Comparing electron affinity and mean nearest-neighbour distance across single layers

For this part of the report we calculated the electron affinity and mean nearest-neighbour distance of 18 single layers using PBE+D3(BJ) in VASP, and the results are collected in the table.

| crystal | electron affinity (eV) | mean nearest-neighbour distance (Å) |
|---|---|---|
| YIO | 2.71 | 2.615 |
| GeSn3C4 | 3.45 | 1.974 |
| WMoTe4 | 3.58 | 2.741 |
| Cu2WSe2S2 | 3.93 | 2.297 |
| CuTeBr | 4.24 | 2.507 |
| In3TeSeS | 4.25 | 2.636 |
| Ga2In2TeS3 | 4.26 | 2.460 |
| GaIn2Se2S | 4.46 | 2.532 |
| Y2Se3 | 4.65 | 2.795 |
| PtSnSe2S2 | 4.68 | 2.480 |
| Hf3Te2SeS3 | 4.73 | 2.628 |
| Bi4Se5S | 4.99 | 2.884 |
| Hf3TiSe7S | 5.17 | 2.552 |
| Sn2SeS3 | 5.22 | 2.606 |
| TaIrS4 | 5.32 | 2.394 |
| Ge2CO2 | 5.84 | 1.847 |
| ZrSnS4 | 6.23 | 2.560 |
| Mn2CrO6 | 7.18 | 1.915 |

Knowing the electron affinity of a crystal in this table does not tell us much about its mean nearest-neighbour distance. The largest electron affinity we found belongs to Mn2CrO6, at 7.18 eV. The smallest belongs to YIO, at 2.71 eV.